The table below gives elastic constant C12 and mean nearest-neighbour distance for 18 crystals of two elements. All values were obtained from SevenNet-0 calculations carried out in SevenNet 0.13.0.

```
crystal               C12 (GPa)  mean nearest-neighbour distance (Å)
LiAg (CsCl type)          39.52                               2.7576
In2Au (antifluorite)      40.32                               2.8968
HfGe (rock salt)          42.93                               2.7151
TiCd2 (P6_3/mmc)          43.44                               2.8571
NiAg (P4/mmm)             53.61                               2.7155
PdTe2 (Pa-3)              65.70                               2.7694
FeCo9 (P-6m2)             85.00                               2.4508
Al7Pt3 (Im-3m)            97.50                               2.5653
AlCu (CsCl type)         109.75                               2.5856
NbZn3 (Cu3Au type)       110.99                               2.7912
ZrFe2 (cubic Laves)      115.44                               2.6358
MgB2 (P6/mmm)            127.35                               2.0178
ZrCo2 (cubic Laves)      140.82                               2.5898
CoNi2 (fluorite)         144.25                               2.3309
Co2Rh (CdI2 type)        162.71                               2.4798
IrO2 (rutile)            217.23                               1.9833
Co2Mo (cubic Laves)      233.42                               2.4855
WC (rock salt)           326.28                               2.1969
```

Of all entries, In2Au shows the largest mean nearest-neighbour distance and IrO2 the smallest, at 2.8968 Å and 1.9833 Å respectively. Crystals with a higher elastic constant C12 tend to have a smaller mean nearest-neighbour distance, although the trend is not strict. An example that departs from the trend is ZrCo2. Its elastic constant C12 of 140.82 GPa lies above the 85.00 GPa of FeCo9, yet its mean nearest-neighbour distance is larger: 2.5898 Å against 2.4508 Å.